### Table of elastic constant C33, longitudinal speed of sound and transverse speed of sound for crystals of space group P3m1

We calculate the elastic constant C33, longitudinal speed of sound and transverse speed of sound of 7 crystals of space group P3m1. We use PET-OMat-S and run the calculations in UPET 0.3.1. The table below shows the results.

\begin{tabular}{lrrr}
\hline
crystal & C33 (GPa) & longitudinal speed of sound (km/s) & transverse speed of sound (km/s) \\
\hline
InB2N3 & 613.4 & 7.85 & 4.20 \\
HfTaVN3 & 356.7 & 5.81 & 3.02 \\
Hf3W3CN5 & 430.8 & 5.56 & 2.85 \\
RuW3N4 & 610.0 & 5.34 & 2.34 \\
Mg2Zn4Te3S3 & 87.9 & 4.21 & 2.17 \\
AlCuAg2 & 166.8 & 4.04 & 1.73 \\
NiPdGe & 85.9 & 3.79 & 1.44 \\
\hline
\end{tabular}

The longitudinal speed of sound ranges from 3.79 km/s for NiPdGe to 7.85 km/s for InB2N3. The order by longitudinal speed of sound and the order by transverse speed of sound match without exception.